**Films with (10-10) faces: calculated ionisation energy, surface energy and band gap**

The table below lists the ionisation energy, surface energy and band gap of 10 films with (10-10) faces, all calculated with r2SCAN in VASP.

| crystal | crystal structure | film | ionisation energy (eV) | surface energy (J/m²) | band gap (eV) |
|---|---|---|---|---|---|
| SiO2(10-10) | R32 | 4.6 Å | 7.40 | 1.209 | 4.44 |
| H4NF(10-10) | P6_3mc | 11.3 Å | 7.09 | 0.202 | 6.41 |
| ScAl2GaO6(10-10) | P-3m1 | 8.2 Å | 6.41 | 1.327 | 3.02 |
| AlAs(10-10) | wurtzite | 3.5 Å | 5.91 | 0.616 | 2.92 |
| ZnO(10-10) | wurtzite | 11.4 Å | 5.88 | 1.117 | 1.26 |
| MgO(10-10) | wurtzite | 5.7 Å | 5.79 | 1.469 | 3.55 |
| GaIn5N6(10-10) | P31m | 10.4 Å | 5.35 | 1.560 | 0.64 |
| Al2GaB3N6(10-10) | P31m | 4.3 Å | 5.16 | 1.556 | 2.38 |
| In6SbAs2P3(10-10) | P31m | 19.5 Å | 5.00 | 0.519 | 0.84 |
| AlInCu2O4(10-10) | P-3m1 | 13.3 Å | 4.85 | 0.492 | 0.64 |

The band gap and the ionisation energy tend to rise together: where the band gap is larger, the ionisation energy is usually higher too. MgO(10-10) and AlAs(10-10) go against this tendency. MgO(10-10) has the larger band gap (3.55 eV against 2.92 eV), yet its ionisation energy is lower: 5.79 eV against 5.91 eV. Of all the crystals in the table, SiO2(10-10) has the highest ionisation energy, 7.40 eV, and AlInCu2O4(10-10) the lowest, 4.85 eV.